## Table of outward shift of the neighbours and maximum gap near the Fermi level for point defects in crystals that contain germanium

Each row is one of 9 point defects in crystals that contain germanium. The columns give the outward shift of the neighbours and maximum gap near the Fermi level. These are calculated values (GFN1-xTB, tblite 0.8.0).

\begin{tabular}{lrrrr}
\hline
crystal & crystal structure & defect & mean outward shift of neighbours (Å) & max. gap near the Fermi level (eV) \\
\hline
Si2Ge & C2/m & Ge-on-Si antisite (site 4 of 4), cell of 24 atoms & 0.045 & 0.36 \\
SiGe2 & P3m1 & Si-on-Ge antisite (next to 3 Ge and 1 Si), +4.5\% biaxial strain in the (0001) plane, cell of 24 atoms & -0.032 & 0.28 \\
GeC & P6\_3mc & C-on-Ge antisite (site 1 of 3), cell of 36 atoms & -0.369 & 1.80 \\
SiGe5 & Cm & Si-on-Ge antisite (site 3 of 5), +1.5\% biaxial strain in the (11-20) plane, cell of 24 atoms & -0.027 & 0.25 \\
Si5GeN8 & Pm & Ge-on-Si antisite (site 2 of 5), cell of 42 atoms & 0.114 & 3.97 \\
SiGe & Cm & Si-on-Ge antisite (site 1 of 5), cell of 30 atoms & -0.044 & 0.39 \\
Si2GeN4 & Imma & Si vacancy (6-fold site), cell of 27 atoms & 0.432 & 1.09 \\
SiGe3 & P-4m2 & Ge-on-Si antisite, cell of 32 atoms & 0.027 & 0.21 \\
GeSiC2 & P3m1 & C-on-Si antisite (site 2 of 2), cell of 32 atoms & -0.249 & 1.83 \\
\hline
\end{tabular}

The Si vacancy in Si2GeN4 has the largest outward shift of the neighbours in the table, with 0.432 Å. The C-on-Ge antisite in GeC has the smallest outward shift of the neighbours, with −0.369 Å. Plot maximum gap near the Fermi level against outward shift of the neighbours for these crystals. The points show no clear pattern.